## Calculated values of density and lattice parameter a for crystals of space group P31m that contain nitrogen

The density and lattice parameter a shown in the table for 6 crystals of space group P31m that contain nitrogen are not measured but computed, using PET-OMat-S+D3(BJ) as implemented in UPET.

```
crystal      density (g/cm³)  a (Å)
GaIn5N6                 6.73  6.056
AlIn5N6                 6.45  6.023
Zr2TiZn3N6              6.03  5.567
AlGa5N6                 5.62  5.508
GaIn2B3P3N3             4.95  5.709
Al2GaB3P3N3             3.51  5.482
```

The table suggests that the density follows the lattice parameter a in the same direction, so that a larger lattice parameter a generally goes along with a higher density. GaIn2B3P3N3 and Zr2TiZn3N6 run against this tendency. GaIn2B3P3N3 has the larger lattice parameter a (5.709 Å against 5.567 Å), while its density of 4.95 g/cm³ is lower than the 6.03 g/cm³ of Zr2TiZn3N6.